### Density, band gap and mean nearest-neighbour distance for a set of crystals that contain sulfur

Please find below the density, band gap and mean nearest-neighbour distance of 10 crystals that contain sulfur, which I calculated with PBEsol in the unnamed code. I should add that these calculations say nothing about whether every one of these crystals can be made. Some are known only on paper.

```json
[
  {"crystal": "Ge3Se2S (Immm)", "density (g/cm³)": 5.46, "band gap (eV)": 0.0, "mean nearest-neighbour distance (Å)": 2.717},
  {"crystal": "K2ZrSb2S6 (P-3)", "density (g/cm³)": 3.45, "band gap (eV)": 1.5, "mean nearest-neighbour distance (Å)": 2.679},
  {"crystal": "MgCd5Se3S3 (P3m1)", "density (g/cm³)": 4.89, "band gap (eV)": 0.7, "mean nearest-neighbour distance (Å)": 2.543},
  {"crystal": "Mg4Cd4TeSe3S4 (Imm2)", "density (g/cm³)": 4.15, "band gap (eV)": 1.2, "mean nearest-neighbour distance (Å)": 2.519},
  {"crystal": "Nb2SeS (Pmm2)", "density (g/cm³)": 7.55, "band gap (eV)": 0.0, "mean nearest-neighbour distance (Å)": 2.517},
  {"crystal": "Ta2SeS (P-6m2)", "density (g/cm³)": 12.25, "band gap (eV)": 0.0, "mean nearest-neighbour distance (Å)": 2.515},
  {"crystal": "ZnHg4S5 (I-4m2)", "density (g/cm³)": 7.11, "band gap (eV)": 0.0, "mean nearest-neighbour distance (Å)": 2.482},
  {"crystal": "HfTiS4 (P-4m2)", "density (g/cm³)": 5.26, "band gap (eV)": 0.2, "mean nearest-neighbour distance (Å)": 2.460},
  {"crystal": "Be4PbSe4S (Imm2)", "density (g/cm³)": 5.05, "band gap (eV)": 0.4, "mean nearest-neighbour distance (Å)": 2.267},
  {"crystal": "WS3 (P4/ncc)", "density (g/cm³)": 4.82, "band gap (eV)": 0.9, "mean nearest-neighbour distance (Å)": 2.195}
]
```

The density is highest for Ta2SeS and lowest for K2ZrSb2S6, at 12.25 g/cm³ and 3.45 g/cm³. Crystals with a higher density tend, on the whole, to have a smaller band gap.